## The formation energy, density of states near the Fermi level and density of crystals of space group R-3m

Calculations with CP2K 2026.2 at the PBE level furnish the formation energy, density of states near the Fermi level and density of the 8 crystals of space group R-3m collected in the following table.

```json
[
  {"crystal": "Zr5C2N3", "formation energy (eV/atom)": -1.48, "DOS within 0.2 eV of the Fermi level (states/eV per atom)": 0.3, "density (g/cm³)": 6.86},
  {"crystal": "CoPtO2", "formation energy (eV/atom)": -0.83, "DOS within 0.2 eV of the Fermi level (states/eV per atom)": 0.2, "density (g/cm³)": 11.22},
  {"crystal": "MgPt", "formation energy (eV/atom)": -0.49, "DOS within 0.2 eV of the Fermi level (states/eV per atom)": 0.5, "density (g/cm³)": 10.96},
  {"crystal": "Al4As3", "formation energy (eV/atom)": -0.15, "DOS within 0.2 eV of the Fermi level (states/eV per atom)": 0.3, "density (g/cm³)": 4.10},
  {"crystal": "TiW4", "formation energy (eV/atom)": -0.09, "DOS within 0.2 eV of the Fermi level (states/eV per atom)": 0.5, "density (g/cm³)": 16.31},
  {"crystal": "Ta2Nb2WSi5", "formation energy (eV/atom)": 0.00, "DOS within 0.2 eV of the Fermi level (states/eV per atom)": 0.6, "density (g/cm³)": 8.63},
  {"crystal": "Ta2Nb2WGe5", "formation energy (eV/atom)": 0.19, "DOS within 0.2 eV of the Fermi level (states/eV per atom)": 0.7, "density (g/cm³)": 10.08},
  {"crystal": "TaMo4", "formation energy (eV/atom)": 0.30, "DOS within 0.2 eV of the Fermi level (states/eV per atom)": 0.8, "density (g/cm³)": 11.16}
]
```

A higher formation energy tends to accompany a higher density of states near the Fermi level in this table. Compare CoPtO2 with Zr5C2N3. With -0.83 eV/atom against -1.48 eV/atom, CoPtO2 has a higher formation energy, yet its density of states near the Fermi level of 0.2 states/eV per atom is lower than the 0.3 states/eV per atom of Zr5C2N3. The formation energy ranges from -1.48 eV/atom for Zr5C2N3 to 0.30 eV/atom for TaMo4. If one separates the 3 crystals that contain tantalum from the others, the mean formation energy is 0.16 eV/atom in the first group and -0.61 eV/atom in the second.